Calculations with SevenNet-0 in SevenNet gave the shear modulus, elastic constant C11 and lattice parameter a shown here. The set covers 7 crystals of space group P-43m that contain tellurium.

| crystal | shear modulus (GPa) | C11 (GPa) | a (Å) |
|---|---|---|---|
| Na2Zn3Te4 | 10.03 | 50.1 | 6.518 |
| ZnCd3Te4 | 10.58 | 44.1 | 6.518 |
| NaLiZn3Te4 | 12.79 | 45.7 | 6.352 |
| Zn3CdTe4 | 14.04 | 52.5 | 6.292 |
| Li2Zn3Te4 | 13.23 | 45.0 | 6.282 |
| BeCu3Te4 | 3.32 | 60.3 | 5.826 |
| Be4Te3O | 21.48 | 83.8 | 5.192 |

In most cases, where the elastic constant C11 is higher, the lattice parameter a is smaller. Na2Zn3Te4 goes against this. Its elastic constant C11 is higher than that of Li2Zn3Te4 (50.1 GPa against 45.0 GPa). Yet its lattice parameter a is larger (6.518 Å against 6.282 Å).